This page collects 10 point defects in crystals that contain titanium together with their density of states near the Fermi level and substitution energy, which we calculated with PBEsol using VASP.

```
crystal      crystal structure                                                             defect  DOS within 0.4 eV of the Fermi level (states/eV per atom)  substitution energy (eV)
HfTi5N6                   C2/m                                          C-doped, cell of 24 atoms                                                       0.39                     1.895
Ti2TaWN4                  P3m1                                          C-doped, cell of 32 atoms                                                       0.42                     1.317
TiWN2                    P-6m2                                         Mn-doped, cell of 36 atoms                                                       0.32                     1.102
Ti5Si3                P6_3/mcm                                          W-doped, cell of 32 atoms                                                       0.71                     0.560
Ti2Zn                   I4/mmm                                         Cd-doped, cell of 27 atoms                                                       0.91                     0.550
Ti3Ta3Al2C4               P3m1                                         Nb-doped, cell of 48 atoms                                                       0.34                     0.435
TiAl2                     Cmmm                                         Nb-doped, cell of 36 atoms                                                       0.47                     0.193
Ti4Nb3Al9               P4/mmm                                         Zr-doped, cell of 32 atoms                                                       0.63                    -0.150
Hf2TiN3                 P2_1/m                                          O-doped, cell of 24 atoms                                                       0.36                    -1.087
Li4TiNb3                  R-3m  Mn-doped, −1% biaxial strain in the (111) plane, cell of 32 atoms                                                       0.63                    -2.156
```

No clear trend links the substitution energy to the density of states near the Fermi level in the data shown here. The highest substitution energy in the table belongs to C-doped HfTi5N6 (1.895 eV), and the lowest to Mn-doped Li4TiNb3 (-2.156 eV).